**Calculated band gap, effective electron mass and effective hole mass of crystals that contain indium**

The table below lists the calculated band gap, effective electron mass and effective hole mass of 7 crystals that contain indium, obtained with PBEsol+D3(BJ) in SIESTA. All geometries come from an earlier relaxation with PBE.

| crystal | band gap (eV) | electron mass (mₑ) | hole mass (mₑ) |
|---|---|---|---|
| Al3GaInAs5 (R3m) | 0.340 | 0.048 | 0.1 |
| AlGa2In3N6 (Cm) | 0.611 | 0.089 | 0.2 |
| Al3GaIn2N6 (P3m1) | 1.058 | 0.169 | 0.5 |
| KInSe2 (I-42d) | 1.357 | 0.271 | 0.6 |
| AlGa2In3P6 (Cm) | 0.830 | 0.101 | 0.2 |
| AlGaIn2O6 (P-6m2) | 1.468 | 0.212 | 1.8 |
| Al3InO6 (R3) | 3.440 | 0.339 | 2.3 |

Effective electron mass and band gap tend to move together here, a larger effective electron mass mostly coming with a larger band gap. KInSe2 runs against this trend. Its effective electron mass is larger than that of AlGaIn2O6 (0.271 mₑ against 0.212 mₑ), yet its band gap is smaller (1.357 eV against 1.468 eV). At the top of the range stands Al3InO6, with an effective electron mass of 0.339 mₑ. At the bottom stands Al3GaInAs5, with 0.048 mₑ.